## Computed volume per atom and formation energy for crystals of space group P3m1

I calculated the volume per atom and formation energy of 8 crystals of space group P3m1 with r2SCAN+D3(BJ), running VASP, and set out the values in the table below. I should add that these calculations say nothing about whether each of these crystals can actually be made. Some are known only from calculations.

\begin{tabular}{lrr}
\hline
crystal & volume per atom (Å³) & formation energy (eV/atom) \\
\hline
HgPbSe2 & 32.3 & -0.25 \\
Bi5SbTe5Se4 & 31.8 & -0.30 \\
In5SbTe7Se2 & 30.2 & -0.38 \\
Nb4Te7S & 25.4 & -0.58 \\
PtSnSe3S & 23.1 & -0.47 \\
GeSnSeS3 & 22.1 & -0.37 \\
Nb2W2Se7S & 20.9 & -0.82 \\
ReW3Se3S5 & 18.8 & -0.70 \\
\hline
\end{tabular}

There is a tendency, though not a strict one, for the formation energy to increase with the volume per atom. Consider Nb4Te7S and GeSnSeS3. The volume per atom is 25.4 Å³ for Nb4Te7S and 22.1 Å³ for GeSnSeS3, so Nb4Te7S has the larger volume per atom. Its formation energy, however, is lower: -0.58 eV/atom, as against -0.37 eV/atom. Averaged over the 5 crystals that contain sulfur, the volume per atom is 22.1 Å³. For the remaining crystals the mean is 31.4 Å³. No crystal in the table exceeds HgPbSe2 in volume per atom (32.3 Å³), and none falls below ReW3Se3S5 (18.8 Å³).